This section reports the density of states near the Fermi level, surface energy and work function of 7 films that contain copper. The values were computed at the PBEsol level using Quantum ESPRESSO 7.5.

```
crystal         crystal structure    film  DOS within 0.2 eV of the Fermi level (states/eV per atom)  surface energy (J/m²)  work function (eV)
Zr4CuAg(100)                 C2/m   5.7 Å                                                       1.98                  2.331               3.891
Zr2Cu(110)                 I4/mmm   6.8 Å                                                       1.36                  1.908               3.913
NiCu2Sn(100)                 Pmmn   4.3 Å                                                       0.69                  1.230               4.593
Cu2GeSe4(101)               I-42m  14.3 Å                                                       0.66                  0.357               5.395
CoCuSi2(010)               Pmc2_1   5.7 Å                                                       0.63                  1.897               4.130
CuO(101)                 P4_2/mmc  12.6 Å                                                       0.59                  0.741               5.438
NiCuSb2(10-10)              P-3m1  14.0 Å                                                       0.40                  0.836               4.532
```

In general, the surface energy rises with the density of states near the Fermi level, though not in every case. Cu2GeSe4(101) and NiCuSb2(10-10) run against this tendency. Cu2GeSe4(101) has the higher density of states near the Fermi level (0.66 states/eV per atom against 0.40 states/eV per atom), yet its surface energy is lower (0.357 J/m² against 0.836 J/m²). The density of states near the Fermi level ranges from 0.40 states/eV per atom for NiCuSb2(10-10) to 1.98 states/eV per atom for Zr4CuAg(100).